## Table of density, band gap and volume per atom for crystals that contain sulfur

For 18 crystals that contain sulfur, the density, band gap and volume per atom were calculated with PBE+D3, using GPAW 26.7.0, and the results are collected in the following table.

\begin{tabular}{lrrr}
\hline
crystal & density (g/cm³) & band gap (eV) & volume per atom (Å³) \\
\hline
HgS (zinc blende) & 7.462 & 0.0 & 25.9 \\
ZnHg3S4 (P-43m) & 6.853 & 0.2 & 24.1 \\
ZnHgS2 (P-4m2) & 6.104 & 0.6 & 22.4 \\
CdS (NiAs type) & 5.873 & 0.7 & 20.4 \\
Zn3HgS4 (P-43m) & 5.206 & 1.3 & 20.9 \\
ZnCdSeS (Pmm2) & 5.059 & 1.0 & 23.7 \\
Cd4SeS3 (P-43m) & 5.031 & 0.9 & 25.8 \\
In2SeS (P-3m1) & 5.020 & 0.5 & 28.2 \\
ZnS (rock salt) & 5.015 & 0.0 & 16.1 \\
InS (R3m) & 4.606 & 0.7 & 26.5 \\
CdZnS2 (P-4m2) & 4.547 & 1.5 & 22.1 \\
SnS2 (P6\_3/mmc) & 4.459 & 0.0 & 22.7 \\
SnS2 (P6\_3mc) & 4.349 & 1.2 & 23.3 \\
ZnS (zinc blende) & 4.160 & 2.2 & 19.4 \\
ZnS (P6\_3mc) & 4.158 & 2.2 & 19.5 \\
Mg2SeS (P-4m2) & 2.744 & 2.9 & 24.2 \\
SiS2 (I-42d) & 2.314 & 3.0 & 22.1 \\
SiS2 (Ibam) & 2.044 & 2.7 & 25.0 \\
\hline
\end{tabular}

As the density increases, the band gap mostly decreases. Not every pair follows this pattern. For Zn3HgS4 the density is 5.206 g/cm³ and for SnS2 (P6_3/mmc) it is 4.459 g/cm³, so Zn3HgS4 has the higher density, yet the band gap of Zn3HgS4, 1.3 eV, is larger than the 0.0 eV of SnS2 (P6_3/mmc).

It is usual for PBE+D3 to give band gaps that are smaller than those measured.